**Point defects in crystals that contain oxygen, calculated distance to the site's neighbours, gap between filled and empty levels and change in volume per atom**

The table lists distance to the site's neighbours, gap between filled and empty levels and change in volume per atom for 17 point defects in crystals that contain oxygen, calculated with r2SCAN+D3(BJ) in the unnamed plane-wave code.

```
crystal,crystal structure,defect,mean distance to neighbours (Å),gap between filled and empty levels (eV),change in volume (%)
SrRu2O6,P-31m,"Se-doped, cell of 27 atoms",2.388,0.00,2.8
MgAl2O4,Cmcm,"Se-doped, cell of 70 atoms",2.256,4.29,3.3
HfNb3O6,R-3,"Se-doped, cell of 40 atoms",2.546,1.09,2.3
HgO,Pnma,6.25% Bi,2.273,0.00,-0.3
BaGeB2O6,R-3,25% Al,1.765,3.99,4.2
La3SbO3,C2/m,"Si-doped, cell of 28 atoms",3.775,0.00,-0.5
GeO2,P3_121,"F-doped, cell of 27 atoms",2.095,0.00,2.3
Ba3SrTa2O9,P6_3/m,"Se-doped, cell of 30 atoms",2.795,2.62,3.2
Ta2O5,Pmmn,5% Ge,2.421,0.84,2.7
SrZrTeO6,P312,"Hf-doped, cell of 54 atoms",2.086,3.46,-0.1
LaYNb2O8,C2,"Mo-doped, cell of 24 atoms",1.861,0.62,-0.2
ScZn3AlO6,R3m,"In-doped, cell of 44 atoms",2.095,0.00,1.9
YGaO3,P6_3cm,"Ge-doped, cell of 30 atoms",1.931,0.00,0.9
LuVO4,I4_1/a,3.12% Se,2.216,1.46,3.2
CdSn2O3,C2/m,"F-doped, cell of 36 atoms",2.427,0.00,1.2
Zr3TiO8,P-43m,"Hf-doped, cell of 48 atoms",1.990,3.96,0.7
InCuO2,R-3m,3.12% S,1.992,0.71,1.7
```

In this set, gap between filled and empty levels does not follow distance to the site's neighbours in any clear way. The distance to the site's neighbours of Si-doped La3SbO3, 3.775 Å, is the largest in the table. That of BaGeB2O6 with 25% Al, 1.765 Å, is the smallest.